The table lists the net spin moment per atom, formation energy, volume per atom and density of 15 crystals of space group P-3m1, calculated with PBEsol in VASP 6.6.1.

| crystal | net moment per atom (μB) | formation energy (eV/atom) | volume per atom (Å³) | density (g/cm³) |
|---|---|---|---|---|
| Gd2CF2 | 2.80 | -2.3995 | 15.11 | 8.011 |
| Fe3Co2Pd | 2.01 | 0.0727 | 11.81 | 9.180 |
| FeCoO2 | 1.70 | -0.7359 | 9.30 | 6.553 |
| Mn3FeTe4 | 1.53 | -0.0243 | 19.76 | 7.678 |
| EuMg2Bi2 | 1.40 | -0.5906 | 30.07 | 6.830 |
| Co6Cu | 1.34 | 0.0333 | 10.49 | 9.438 |
| Mn3Ga2Co6Ge | 1.09 | -0.2688 | 11.20 | 9.024 |
| Mn2CoNiSi2 | 0.79 | -0.4917 | 11.01 | 7.130 |
| Cr3CN2 | 0.79 | -0.3091 | 8.32 | 6.523 |
| MnNiSe2 | 0.78 | -0.3296 | 15.83 | 7.122 |
| SrMn2P2 | 0.71 | -0.6603 | 17.38 | 4.958 |
| CrFeAs2 | 0.62 | -0.1920 | 14.31 | 7.475 |
| Co2NiRu3 | 0.45 | 0.2758 | 11.98 | 11.084 |
| CoRu5 | 0.17 | 0.0530 | 12.87 | 12.132 |
| TiAl2Co3 | 0.15 | -0.6260 | 11.70 | 6.593 |

No crystal in the table exceeds the net spin moment per atom of Gd2CF2, 2.80 μB, and none falls below that of TiAl2Co3, 0.15 μB. Across these crystals, the net spin moment per atom varies without a clear dependence on the formation energy.